Table of computed surface energy and density of states near the Fermi level for films that contain tungsten

This table gives calculated values of the surface energy and density of states near the Fermi level for 8 films that contain tungsten. The calculations used PBE and were carried out in VASP 6.6.1.

```
crystal     crystal structure    film  surface energy (J/m²)  DOS within 0.2 eV of the Fermi level (states/eV per atom)
TaW2(010)                Fmmm   4.6 Å                    2.9                                                       1.18
IrWO4(010)               Cmmm   6.8 Å                    1.0                                                       0.87
MgW(100)                 Cmmm  10.1 Å                    1.8                                                       0.87
WGe2(001)              I4/mmm  12.4 Å                    1.5                                                       0.74
CoWP(001)                Pnma  13.5 Å                    2.4                                                       0.68
VWSi4(100)               C2/m  15.7 Å                    2.3                                                       0.58
WP2(010)               Cmc2_1  16.8 Å                    1.4                                                       0.33
WC(10-10)           NiAs type  12.6 Å                    2.5                                                       0.32
```

Among the crystals in the table, TaW2(010) has the highest density of states near the Fermi level, at 1.18 states/eV per atom, and WC(10-10) has the lowest density of states near the Fermi level, at 0.32 states/eV per atom. Within this table, the density of states near the Fermi level and the surface energy show no clear relation to each other.